Let us work through a set of 9 crystals of two elements. Their effective hole mass, density and effective electron mass were calculated with VASP 6.6.1 at the PBE level and are listed below.

| crystal | structure | hole mass (mₑ) | density (g/cm³) | electron mass (mₑ) |
|---|---|---|---|---|
| CdTe | zinc blende | 0.14 | 5.497 | 0.052 |
| Si13Ge | R3m | 0.22 | 2.515 | 0.270 |
| AlN | P6_3/mmc | 0.52 | 3.422 | 0.309 |
| TiO2 | fluorite | 0.57 | 4.693 | 0.747 |
| WSe3 | Pbca | 0.70 | 5.221 | 0.707 |
| NbN | I4_1md | 0.86 | 8.116 | 0.496 |
| SiS2 | P6_222 | 1.02 | 1.899 | 0.310 |
| NaH | rock salt | 1.49 | 1.415 | 0.476 |
| NiF2 | P4_2/mnm | 6.42 | 4.669 | 2.166 |

In most rows, the effective electron mass is larger when the effective hole mass is larger. This is a tendency rather than a strict rule. A departure from this is found for SiS2 and TiO2. Although the effective hole mass of SiS2 is larger (1.02 mₑ versus 0.57 mₑ), its effective electron mass is smaller (0.310 mₑ versus 0.747 mₑ). NaH and WSe3 also go against the tendency. The effective hole mass of NaH is larger (1.49 mₑ versus 0.70 mₑ), and still the effective electron mass of NaH, at 0.476 mₑ, is smaller than that of WSe3, at 0.707 mₑ. Reading down the effective electron mass column, NiF2 has the largest value at 2.166 mₑ, and CdTe has the smallest at 0.052 mₑ.

Keep in mind that PBE tends to give volumes a little too large, which makes the densities a little too low.